## A look at density and volume per atom in crystals of space group P-6m2 that contain sulfur

For 7 crystals of space group P-6m2 that contain sulfur, the density and volume per atom listed here come from calculations with PBE, carried out in VASP. Unlike the other columns, the mean atomic mass needs no calculation of this kind, since it comes straight from the formula.

```
crystal  density (g/cm³)  volume per atom (Å³)  mean atomic mass (u)
NdBi2S3             7.09                 25.69                 109.7
PtSeS4              5.69                 19.56                  67.0
Mg3BeS              1.94                 19.50                  22.8
RbTlS               4.89                 36.45                 107.3
Hf5S3              10.91                 18.81                 123.6
Dy3GaS2             7.50                 22.93                 103.6
Sn2TeS              5.64                 29.25                  99.3
```

In most cases, the crystals with the higher density are also the ones with the higher mean atomic mass. The trend does not always hold. PtSeS4 has a higher density than RbTlS (5.69 g/cm³ against 4.89 g/cm³), yet its mean atomic mass is lower: 67.0 u compared with 107.3 u.

The lower density of RbTlS despite its heavier atoms follows from how much space they fill. Each atom takes up 36.45 Å³ on average, whereas in PtSeS4 it is 19.56 Å³, and this difference decides the comparison. The highest density in the table belongs to Hf5S3, at 10.91 g/cm³, while Mg3BeS sits at the other end with 1.94 g/cm³.